# A table of crystals that contain cobalt and their transverse speed of sound, Young's modulus and mean nearest-neighbour distance

This table collects 12 crystals that contain cobalt together with their transverse speed of sound, Young's modulus and mean nearest-neighbour distance. The values come from calculations with rigid-ion Morse, run in LAMMPS. You do not need a calculation for the mean atomic mass: it comes straight from the formula.

```
crystal     structure  transverse speed of sound (km/s)  mean atomic mass (u)  Young's modulus (GPa)  mean nearest-neighbour distance (Å)
MgTi2CoO6          R3                              4.18                  27.5                 195.72                                 1.93
ZnCr4CoO8       F-43m                              3.84                  32.9                 202.48                                 1.98
CoSnO3            R3c                              3.79                  45.1                 242.54                                 2.03
Cr3FeCo2O8       R-3m                              3.77                  32.7                 194.63                                 1.98
CrFe3Co2O8       R-3m                              3.69                  33.2                 191.20                                 1.97
ZrTiCoNiO6         R3                              3.61                  35.3                 178.60                                 1.99
ZrTiCo2O6          R3                              3.49                  35.3                 165.58                                 1.99
Zr2CoNiO6          R3                              3.28                  39.6                 158.29                                 2.07
SrCoGe2O6        C2/c                              2.82                  38.8                 101.88                                 1.82
MgCoO2            R3m                              2.82                  28.8                  86.79                                 1.98
MgCo2O3          Imm2                              2.71                  31.7                  88.08                                 1.98
MgCo5O6            Cm                              2.63                  34.6                  90.64                                 1.98
```

The highest transverse speed of sound belongs to MgTi2CoO6 (4.18 km/s), and the lowest to MgCo5O6 (2.63 km/s). There is a tendency here: a higher Young's modulus usually goes along with a higher transverse speed of sound. The trend is not followed by CoSnO3 and MgTi2CoO6. The Young's modulus of CoSnO3 is higher (242.54 GPa, against 195.72 GPa for MgTi2CoO6), while the transverse speed of sound of CoSnO3, at 3.79 km/s, is lower than the 4.18 km/s of MgTi2CoO6. A further exception shows up when we compare MgCo5O6 with MgCoO2. Even though MgCo5O6 has the higher Young's modulus of the two (90.64 GPa versus 86.79 GPa), the transverse speed of sound of MgCo5O6 is lower, with 2.63 km/s while MgCoO2 reaches 2.82 km/s. The crystals that contain chromium, 3 in all, have a mean transverse speed of sound of 3.77 km/s, while the other crystals have a mean of 3.26 km/s.